**Table of minimum direct gaps for crystals that contain zinc**

This entry records minimum direct gaps of 15 crystals that contain zinc. The values were calculated with PBEsol, using FLEUR MaX-R8.1. The structures used here came from an earlier relaxation with LDA. The mean atomic mass came from the formula, not from the calculations.

```
crystal	minimum direct gap (eV)	mean atomic mass (u)
Zn2TeS (P3m1)	0.3	73
ZnO (zinc blende)	0.7	41
ZnO (wurtzite)	0.8	41
MgZn2O3 (P3m1)	1.3	34
ZnTe (zinc blende)	1.4	96
MgZnSeS (P3m1)	2.0	50
MgZnO2 (P-4m2)	2.0	30
MgZn2CdO4 (P4mm)	2.0	41
ZnS (zinc blende)	2.2	49
MgZn2S3 (P3m1)	2.4	42
Mg4ZnCdO6 (P2/m)	2.8	31
Sc2ZnO4 (spinel)	3.1	31
MgZnO2 (P4/mmm)	3.1	30
ZnAl2O4 (spinel)	4.2	26
MgZnF4 (Cmmm)	5.1	28
```

- Of the crystals listed, MgZnF4 had the largest minimum direct gap, 5.1 eV, and Zn2TeS the smallest minimum direct gap, 0.3 eV.
- In most pairs of crystals, the one with the larger minimum direct gap had the lower mean atomic mass.
- The comparison of ZnS with MgZn2O3 ran the other way. With 2.2 eV against 1.3 eV, ZnS had the larger minimum direct gap, yet its mean atomic mass of 49 u was higher than the 34 u of MgZn2O3.